Results for crystals that contain nitrogen, elastic constant C11, density of states near the Fermi level, volume per atom and longitudinal speed of sound

Here are calculated values for 13 crystals that contain nitrogen, covering elastic constant C11, density of states near the Fermi level, volume per atom and longitudinal speed of sound, obtained with PBEsol using the unnamed code.

```
crystal    structure  C11 (GPa)  DOS within 0.2 eV of the Fermi level (states/eV per atom)  volume per atom (Å³)  longitudinal speed of sound (km/s)
W2MoN3         P-6m2        675                                                      0.524                  10.0                                 6.6
NbMo3N4        P-6m2        630                                                      0.338                  10.0                                 8.7
ZrHfTi2N4      I-4m2        601                                                      0.385                  10.6                                 7.9
TiNb2MoN4       P3m1        560                                                      0.437                  10.2                                 8.9
Ti3MoN4        P-6m2        530                                                      0.660                   9.6                                 9.3
HfTi3CN3        P4mm        530                                                      0.347                  10.1                                 8.3
TiNb2CN2        P3m1        523                                                      0.429                  10.3                                 8.5
ZrTaNb2N4       P4mm        501                                                      0.409                  10.8                                 7.1
ZrMo2CN2        P3m1        493                                                      0.489                  10.6                                 7.4
Nb3CN            R3m        464                                                      0.533                  12.5                                 7.2
ZrAlCN           R3m        452                                                      0.057                  10.8                                 8.1
YIn4N5        I4/mmm        310                                                      0.119                  13.0                                 6.3
La3InN         Pm-3m        142                                                      0.503                  26.0                                 4.4
```

The longitudinal speed of sound is highest for Ti3MoN4, at 9.3 km/s, and lowest for La3InN, at 4.4 km/s. As a rough rule in this table, the volume per atom is smaller for crystals whose longitudinal speed of sound is higher, although not every pair follows it. One pair that goes against the trend is ZrAlCN and W2MoN3. The longitudinal speed of sound is 8.1 km/s for ZrAlCN and 6.6 km/s for W2MoN3, while the volume per atom is 10.8 Å³ and 10.0 Å³, so the volume per atom of ZrAlCN is larger despite its higher longitudinal speed of sound.